For 11 crystals of space group Fm-3m, the shear modulus, formation energy, Poisson's ratio and heat capacity at 300 K were computed at the PBEsol level with VASP. The results are collected in the table. It cannot be concluded from calculations of this kind that all of these crystals can be made. Some exist only on paper.

```
crystal     shear modulus (GPa)  formation energy (eV/atom)  Poisson's ratio  isobaric heat capacity at 300 K (J/(K·mol of atoms))
Ta3V                      56.61                      0.0528            0.372                                                 25.30
Cs2InAgCl6                12.11                     -1.4403            0.335                                                 25.19
TaNb3                     43.78                     -0.0028            0.393                                                 25.16
Ta3W                      76.42                     -0.0392            0.353                                                 24.99
Pd6SnPb                   60.81                     -0.4165            0.340                                                 24.99
LaMg3                     27.61                     -0.1285            0.218                                                 24.50
Li3Au                     10.94                     -0.3718            0.367                                                 23.15
Sc6In2CN                  88.69                     -0.9922            0.183                                                 22.15
Sc6InSnC2                 88.37                     -0.8056            0.177                                                 22.00
Ba2ZnWO6                  62.71                     -2.5705            0.309                                                 20.84
Mg2FeH6                   65.18                     -0.3818            0.194                                                 11.95
```

The heat capacity at 300 K is mostly higher where the Poisson's ratio is higher. Against this trend, the heat capacity at 300 K of Li3Au (23.15 J/(K·mol of atoms)) is lower than that of Cs2InAgCl6 (25.19 J/(K·mol of atoms)), even though the Poisson's ratio of Li3Au (0.367) is higher than that of Cs2InAgCl6 (0.335). When the 3 crystals that contain tantalum are taken separately, their mean Poisson's ratio is 0.373, against 0.265 for all others.